For this entry we calculated the volume per atom, bulk modulus and shear modulus of 13 crystals that contain indium, using PET-MAD-S 1.6+D3(BJ) as implemented in UPET.

| crystal | structure | volume per atom (Å³) | bulk modulus (GPa) | shear modulus (GPa) |
|---|---|---|---|---|
| In2Te5 | Cmc2_1 | 34.557 | 19 | 10 |
| In2TeSe | P3m1 | 32.182 | 27 | 15 |
| InS | C2/m | 22.897 | 36 | 20 |
| InSb | wurtzite | 34.390 | 45 | 20 |
| InAlSb2 | P-4m2 | 31.606 | 48 | 22 |
| AlGa2InSb4 | P3m1 | 30.031 | 49 | 26 |
| Ga3In3Sb2N4 | Cm | 17.627 | 90 | 28 |
| Li2InBiS4 | C2/m | 19.613 | 50 | 32 |
| AlGa3In2As5P | P1 | 23.753 | 65 | 36 |
| Al2In2BAs5 | Cm | 22.418 | 70 | 40 |
| AlGaInP3 | P3m1 | 21.791 | 76 | 41 |
| YAl6GaIn4N12 | P1 | 12.499 | 175 | 83 |
| ScInN2 | R-3m | 11.769 | 201 | 119 |

The shear modulus ranges from 10 GPa for In2Te5 up to 119 GPa for ScInN2. On the whole, the bulk modulus goes up as the shear modulus goes up. Expect some exceptions.

For AlGa3In2As5P and Ga3In3Sb2N4 the rule breaks down. The shear modulus is 36 GPa for AlGa3In2As5P and 28 GPa for Ga3In3Sb2N4, while the bulk modulus is 65 GPa for AlGa3In2As5P and 90 GPa for Ga3In3Sb2N4, so the bulk modulus of AlGa3In2As5P is lower. Split the table in two: the 3 crystals that contain nitrogen average 77 GPa in shear modulus, and the rest average 26 GPa.